# Table of densities of states near the Fermi level for crystals of space group C2

Calculated values of densities of states near the Fermi level for 10 crystals of space group C2 follow. Method: r2SCAN, program: VASP. Before the calculations, each structure was relaxed using PBEsol. Unlike the other columns, mean atomic mass follows directly from the formula.

| crystal | DOS within 0.2 eV of the Fermi level (states/eV per atom) | mean atomic mass (u) |
|---|---|---|
| Ti2SiGe3 | 0.3 | 57 |
| LiAg3Pt2H4 | 0.1 | 72 |
| HfNiSi2Ge2 | 0.5 | 73 |
| ZrTaSi2Ge2 | 0.2 | 79 |
| Ta3Si2Ge4 | 0.4 | 99 |
| RhRu | 0.9 | 102 |
| Ta3SiGe5 | 0.3 | 104 |
| Zr3Hf3O2 | 0.6 | 105 |
| TaGaAs | 0.4 | 109 |
| Cd2Pb2Sb3P | 0.1 | 129 |

In this set, mean atomic mass shows no clear dependence on density of states near the Fermi level.